Calculated gap between filled and empty levels and outward shift of the neighbours of point defects in crystals that contain cadmium

The table below lists the gap between filled and empty levels and outward shift of the neighbours of 9 point defects in crystals that contain cadmium, and every value in it was calculated with PBEsol in Quantum ESPRESSO 7.5.

```
crystal     crystal structure                                                      defect  gap between filled and empty levels (eV)  mean outward shift of neighbours (Å)
Sr4CdHgGe2               R-3m  Sr vacancy (next to 3 Cd, 4 Ge and 1 Hg), cell of 31 atoms                                      0.00                                 -0.76
Na2Cd3S4                P-43m                  Na vacancy (site 2 of 2), cell of 35 atoms                                      0.00                                 -0.12
ZnIn4CdO8               F-43m                                In vacancy, cell of 27 atoms                                      0.00                                  0.20
ScAlCdO4                  R3m                         Cd-on-Sc antisite, cell of 28 atoms                                      0.00                                  0.12
Cd2TeSe                  P3m1                         Se-on-Te antisite, cell of 36 atoms                                      0.15                                 -0.13
CaCdO2                 P4/mmm                         Cd-on-Ca antisite, cell of 32 atoms                                      0.29                                  0.01
Cd2SeS                   P3m1                          S-on-Se antisite, cell of 36 atoms                                      0.66                                 -0.09
Mg2Cd2Te3S               Pmm2                                 S vacancy, cell of 31 atoms                                      1.10                                 -0.30
CaCdF4                   R-3m                         Cd-on-Ca antisite, cell of 24 atoms                                      3.85                                  0.00
```

The outward shift of the neighbours and the gap between filled and empty levels do not seem to follow each other in any clear way for the crystals listed. Reading down the column, we find that the outward shift of the neighbours is largest for the In vacancy in ZnIn4CdO8, at 0.20 Å, and smallest for the Sr vacancy in Sr4CdHgGe2, at -0.76 Å.